Table of mean nearest-neighbour distance and ionisation energy for sheets that contain chlorine

Calculations with r2SCAN+D3(BJ) in the unnamed code gave the mean nearest-neighbour distance and ionisation energy of 7 sheets that contain chlorine, which are collected in this table.

```json
[
  {"crystal": "CaCl2O4", "form": "single layer", "mean nearest-neighbour distance (Å)": 1.697, "ionisation energy (eV)": 5.1},
  {"crystal": "GaTeCl", "form": "2 layers", "mean nearest-neighbour distance (Å)": 2.330, "ionisation energy (eV)": 6.8},
  {"crystal": "Zr2TiSnN4Cl4", "form": "single layer", "mean nearest-neighbour distance (Å)": 2.199, "ionisation energy (eV)": 6.8},
  {"crystal": "CuCl2", "form": "3 layers", "mean nearest-neighbour distance (Å)": 2.277, "ionisation energy (eV)": 7.1},
  {"crystal": "NaNbCl6", "form": "single layer", "mean nearest-neighbour distance (Å)": 2.411, "ionisation energy (eV)": 8.0},
  {"crystal": "AlCl3", "form": "2 layers", "mean nearest-neighbour distance (Å)": 2.322, "ionisation energy (eV)": 8.2},
  {"crystal": "CdCl2", "form": "3 layers", "mean nearest-neighbour distance (Å)": 2.481, "ionisation energy (eV)": 8.2}
]
```

- In most cases, a larger mean nearest-neighbour distance went with a higher ionisation energy.
- The tendency did not hold for GaTeCl and CuCl2. GaTeCl had a mean nearest-neighbour distance of 2.330 Å and an ionisation energy of 6.8 eV, while CuCl2 had 2.277 Å and 7.1 eV, so the larger mean nearest-neighbour distance came with the lower ionisation energy.
- GaTeCl and AlCl3 had nearly the same mean nearest-neighbour distance, 2.330 Å and 2.322 Å, but clearly different ionisation energies, 6.8 eV and 8.2 eV.
- The calculated mean nearest-neighbour distance was largest for CdCl2 (2.481 Å) and smallest for CaCl2O4 (1.697 Å).